The table lists the band gaps of 7 crystals of space group R-3, calculated with r2SCAN0 in VASP. The crystal structures used here had previously been relaxed with r2SCAN. The mean atomic mass listed in the table is obtained from the formula and does not depend on the calculations.

```
crystal  mean atomic mass (u)  band gap (eV)
Sc3AlO6                    26            7.1
Al3InO6                    29            6.8
MnSnO3                     44            3.6
NiSnO3                     45            4.6
ScAl3O6                    22            8.2
AlIn3O6                    47            4.5
Al3GaO6                    25            8.1
```

- ScAl3O6 and MnSnO3 mark the two ends of the band gap range, at 8.2 eV and 3.6 eV respectively.
- A higher mean atomic mass is, for most entries, accompanied by a smaller band gap.
- The trend does not hold for NiSnO3 and MnSnO3. Although the mean atomic mass of NiSnO3, 45 u, is higher than that of MnSnO3, 44 u, the band gap of NiSnO3 (4.6 eV) is larger than that of MnSnO3 (3.6 eV).